## Computed maximum atomic spin moment, density and volume per atom for crystals that contain hafnium

For 15 crystals that contain hafnium, we calculated the maximum atomic spin moment, density and volume per atom with PBE, using CP2K, and the results are collected in the table below.

\begin{tabular}{lrrrr}
\hline
crystal & structure & max. spin moment of an atom (μB) & density (g/cm³) & volume per atom (Å³) \\
\hline
HfTiCrN3 & I4mm & 2.681 & 8.670 & 10.23 \\
HfVSe4 & P4/mmm & 2.450 & 6.877 & 21.94 \\
HfMoSe4 & P4/mmm & 2.314 & 7.354 & 22.22 \\
Hf3Fe3GePb2 & P-6 & 2.220 & 11.868 & 18.50 \\
HfVS4 & R-3m & 2.160 & 5.377 & 18.41 \\
HfRuPb2O6 & Fm-3m & 1.478 & 9.815 & 13.36 \\
Sr2HfRuO6 & I4/m & 1.460 & 6.934 & 13.19 \\
BaSrHfRuO6 & F-43m & 1.451 & 7.314 & 13.63 \\
HfVO4 & R-3m & 1.264 & 8.197 & 9.91 \\
Hf3VO8 & Cm & 1.117 & 7.124 & 13.88 \\
Hf2TiVO8 & Cm & 1.086 & 6.059 & 13.33 \\
Sr3HfVO7 & I4mm & 1.071 & 5.996 & 13.95 \\
HfTi2VO8 & Pm & 1.014 & 3.571 & 17.56 \\
HfRuN2 & P4/mmm & 0.467 & 11.717 & 10.90 \\
HfCoSi & half-Heusler & 0.289 & 9.138 & 16.08 \\
\hline
\end{tabular}

The data give no clear sign that the volume per atom depends on the maximum atomic spin moment in this set. The maximum atomic spin moment ranges from 0.289 μB for HfCoSi up to 2.681 μB for HfTiCrN3.